Overview of band gaps for crystals that contain gallium

Below are 17 crystals that contain gallium with their band gaps, as calculated in VASP 6.6.1 with PBE+D3(BJ). These calculations start from structures that had already been relaxed with r2SCAN. Unlike the other columns, the mean atomic mass needs no calculation beyond the formula.

```
crystal         structure  band gap (eV)  mean atomic mass (u)
Ba6GaBiO2          P4/mmm           0.00                113.47
Ba3Sr3GaBiO2        P-4m2           0.00                 98.56
AlGa4Sb5             Imm2           0.24                 91.47
Sr6GaBiO2          P4/mmm           0.00                 83.64
GaInAs2               R3m           0.00                 83.60
AlGa2Sb2As           Imm2           0.19                 80.81
Al4GaSb5              R3m           0.65                 78.65
AlGa4Sb2As3            Cm           0.27                 77.42
GaAs          zinc blende           0.47                 72.32
GaAs             wurtzite           0.47                 72.32
AlGa4As5             Imm2           0.75                 68.05
KGaSe2              I-42d           1.81                 66.69
AlGa2As3             Imm2           0.95                 65.20
Ga3AsP2              P3m1           1.21                 57.67
AlGaIn2S6              P1           1.55                 51.87
GaP           zinc blende           1.59                 50.35
Al4GaP5              Imm2           1.60                 33.25
```

There is a rough trend that the mean atomic mass is lower where the band gap is larger. KGaSe2 and AlGaIn2S6 go the other way. Although the band gap of KGaSe2 (1.81 eV) is larger than that of AlGaIn2S6 (1.55 eV), the mean atomic mass of KGaSe2 (66.69 u) is higher than that of AlGaIn2S6 (51.87 u).